Scope: 11 point defects in crystals that contain scandium. Quantities: defect formation energy, maximum gap near the Fermi level and maximum atomic spin moment. All were calculated with PBE in GPAW.

| crystal | crystal structure | defect | defect formation energy (eV) | max. gap near the Fermi level (eV) | max. spin moment of an atom (μB) |
|---|---|---|---|---|---|
| ScFeBi2O6 | R3 | Bi vacancy (site 2 of 2), cell of 29 atoms | 3.687 | 0.245 | 3.862 |
| ScFeO3 | R3c | Fe-on-Sc antisite, cell of 40 atoms | 5.832 | 0.868 | 3.772 |
| ScCrO3 | R3c | Sc-on-Cr antisite, cell of 40 atoms | -3.727 | 1.453 | 2.665 |
| CuScO2 | P6_3/mmc | Cu-on-Sc antisite, cell of 32 atoms | 8.095 | 1.970 | 0.723 |
| ScIn3O6 | R3 | In vacancy (site 3 of 3), cell of 29 atoms | 8.018 | 1.750 | 0.379 |
| Sc2AlInO6 | R3 | Sc vacancy (site 2 of 2), cell of 39 atoms | 12.579 | 3.177 | 0.329 |
| ScInO3 | R32 | Sc vacancy, cell of 39 atoms | 13.182 | 2.681 | 0.286 |
| NaScO2 | R-3m | Sc vacancy, cell of 27 atoms | 12.715 | 4.209 | 0.222 |
| ScAlN2 | P-4m2 | Sc vacancy, cell of 31 atoms | 8.587 | 1.622 | 0.219 |
| Cs3ScV2O8 | P-3m1 | Cs vacancy (12-fold site), cell of 27 atoms | 4.101 | 3.047 | 0.060 |
| ScN | rock salt | Sc vacancy, cell of 31 atoms | 5.364 | 0.413 | 0.044 |

In most cases, a higher defect formation energy goes with a larger maximum gap near the Fermi level. An exception: the Sc vacancy in ScAlN2 has a higher defect formation energy than the Cs vacancy in Cs3ScV2O8 (8.587 eV, 4.101 eV), but a smaller maximum gap near the Fermi level (1.622 eV, 3.047 eV).